We calculated the density of states near the Fermi level, density and mean nearest-neighbour distance of 6 crystals of space group I4/mmm that contain germanium with PBEsol, using GPAW 26.7.0. The results are collected in the table.

```
crystal   DOS within 0.2 eV of the Fermi level (states/eV per atom)  density (g/cm³)  mean nearest-neighbour distance (Å)
BaGe2P2                                                         0.4             4.96                                 2.71
YRh2Ge2                                                         0.5             8.52                                 2.58
CuGe2                                                           0.4             7.23                                 2.60
YCu2Ge2                                                         0.2             7.31                                 2.54
CeNi2Ge2                                                        1.5             8.32                                 2.51
CaPd2Ge2                                                        0.5             7.16                                 2.65
```

The largest mean nearest-neighbour distance in the table was found for BaGe2P2, at 2.71 Å. The smallest mean nearest-neighbour distance was that of CeNi2Ge2, at 2.51 Å. Crystals with a higher density mostly had a smaller mean nearest-neighbour distance, though not in every case. An exception to this was found in YRh2Ge2 compared with YCu2Ge2: 8.52 g/cm³ against 7.31 g/cm³ for the density, which is higher for YRh2Ge2, but 2.58 Å against 2.54 Å for the mean nearest-neighbour distance, which is larger for YRh2Ge2.